**Point defects in crystals that contain nitrogen compared by maximum atomic spin moment and gap between filled and empty levels**

The table lists maximum atomic spin moment and gap between filled and empty levels for 9 point defects in crystals that contain nitrogen, calculated at the r2SCANh level with VASP 6.6.1. All crystal structures had been relaxed with PBEsol prior to these calculations.

<table>
<tr><th>crystal</th><th>crystal structure</th><th>defect</th><th>max. spin moment of an atom (μB)</th><th>gap between filled and empty levels (eV)</th></tr>
<tr><td>Al3InN4</td><td>P-43m</td><td>In vacancy, cell of 31 atoms</td><td>0.49</td><td>1.4</td></tr>
<tr><td>GaAlN2</td><td>R3m</td><td>Pb-doped, cell of 28 atoms</td><td>0.17</td><td>0.6</td></tr>
<tr><td>AlN</td><td>wurtzite</td><td>6.25% Pb, +1% biaxial strain in the (0001) plane</td><td>0.19</td><td>1.0</td></tr>
<tr><td>NaLi3H8N4</td><td>I-4</td><td>Li vacancy (6-fold site), cell of 31 atoms</td><td>0.37</td><td>1.5</td></tr>
<tr><td>GaAl3N4</td><td>P3m1</td><td>N interstitial, +3% biaxial strain in the (0001) plane, cell of 33 atoms</td><td>0.35</td><td>0.0</td></tr>
<tr><td>Ge3N4</td><td>Fd-3m</td><td>16.7% In</td><td>0.16</td><td>0.0</td></tr>
<tr><td>AlB2N3</td><td>P3m1</td><td>25% Si</td><td>0.14</td><td>0.4</td></tr>
<tr><td>Si3N4</td><td>I-43d</td><td>16.7% In</td><td>0.13</td><td>0.0</td></tr>
<tr><td>B2PN</td><td>Cm</td><td>P vacancy (site 2 of 3), cell of 35 atoms</td><td>0.33</td><td>1.2</td></tr>
</table>

Maximum atomic spin moment and gap between filled and empty levels tend to increase together across the table. The trend does not hold for the N interstitial in GaAl3N4 and Pb-doped GaAlN2: with a larger maximum atomic spin moment (0.35 μB against 0.17 μB), the N interstitial in GaAl3N4 has a smaller gap between filled and empty levels (0.0 eV against 0.6 eV).